This table gives calculated values of the change in volume per atom, substitution energy and distance to the site's neighbours for 9 niobium-doped crystals that contain sulfur. The calculations used MACE-MPA-0 and were carried out in MACE 0.3.16.

| crystal | crystal structure | defect | change in volume (%) | substitution energy (eV) | mean distance to neighbours (Å) |
|---|---|---|---|---|---|
| Re4As6S3 | R3m | Nb-doped, cell of 26 atoms | 1.27 | −0.5 | 2.674 |
| Hf2S | P6_3/mmc | Nb-doped, cell of 24 atoms | −0.90 | 0.8 | 2.616 |
| IrS2 | Pa-3 | Nb-doped, cell of 24 atoms | 1.59 | −0.7 | 2.443 |
| Zr2HfSnS2O6 | Fmm2 | Nb-doped, cell of 24 atoms | −1.19 | 2.4 | 1.970 |
| Cu2ZnSnS4 | I-4 | Nb-doped, cell of 32 atoms | −0.62 | −1.1 | 2.346 |
| WSBr | F-43m | Nb-doped, cell of 24 atoms | 0.92 | −1.4 | 2.458 |
| BaTiS4 | C2/c | Nb-doped, cell of 48 atoms | 0.56 | 0.7 | 2.481 |
| TaAgS3 | Cmcm | Nb-doped, cell of 30 atoms | 0.05 | 0.1 | 2.587 |
| Sn4Se3S5 | R3m | Nb-doped, cell of 24 atoms | −0.76 | −1.3 | 2.568 |

Within this table, the change in volume per atom and the distance to the site's neighbours show no clear relation to each other. Of all the entries, Nb-doped Re4As6S3 shows the largest distance to the site's neighbours (2.674 Å), while Nb-doped Zr2HfSnS2O6 shows the smallest distance to the site's neighbours (1.970 Å). The 3 crystals that contain tin have a mean distance to the site's neighbours of 2.295 Å, while the remaining crystals have a mean of 2.543 Å. Only neutral defects are considered, and the energies assume that atoms are exchanged with the pure elements.